We worked through 9 point defects in crystals that contain rhenium in the unnamed plane-wave code, computing the distance to the site's neighbours, substitution energy, density of states near the Fermi level and change in volume per atom of each with PBE, and the results went into the table below.

| crystal | crystal structure | defect | mean distance to neighbours (Å) | substitution energy (eV) | DOS within 0.4 eV of the Fermi level (states/eV per atom) | change in volume (%) |
|---|---|---|---|---|---|---|
| ReB2 | P6_3/mmc | Se-doped, cell of 24 atoms | 2.103 | 5.152 | 0.16 | 5.1 |
| ReMoO6 | P4mm | Nb-doped, cell of 32 atoms | 1.996 | -1.858 | 0.17 | 2.1 |
| Sr2MgReO6 | Fm-3m | S-doped, cell of 40 atoms | 2.275 | 3.778 | 0.30 | 3.9 |
| ReMoTe2S2 | Imm2 | Nb-doped, cell of 24 atoms | 2.394 | -0.422 | 0.47 | 1.1 |
| NbReSi | P-62m | Sb-doped, cell of 27 atoms | 2.688 | 2.837 | 0.51 | 3.5 |
| TaRe | Cmmm | Mo-doped, cell of 32 atoms | 2.777 | -0.071 | 0.55 | 0.2 |
| ScNb3Re2 | Imm2 | Zr-doped, cell of 36 atoms | 3.187 | -0.169 | 0.59 | 0.1 |
| FeReAs | P-62m | P-doped, cell of 27 atoms | 2.159 | -1.558 | 0.78 | -1.1 |
| Pd3Ru3Re2 | C2/m | Au-doped, cell of 32 atoms | 2.798 | 0.355 | 1.07 | 0.8 |

We saw density of states near the Fermi level run against change in volume per atom in the main, so that a larger change in volume per atom usually went with a lower density of states near the Fermi level. Au-doped Pd3Ru3Re2 and Zr-doped ScNb3Re2 were among the cases that broke the trend. With 0.8 %, Au-doped Pd3Ru3Re2 had a change in volume per atom that was larger than the 0.1 % of Zr-doped ScNb3Re2, and still its density of states near the Fermi level of 1.07 states/eV per atom was higher than the 0.59 states/eV per atom of Zr-doped ScNb3Re2. The largest change in volume per atom in the table belonged to Se-doped ReB2 (5.1 %), and the smallest change in volume per atom belonged to P-doped FeReAs (-1.1 %).

All defects were taken as neutral, with energies referred to atoms exchanged with the pure elements.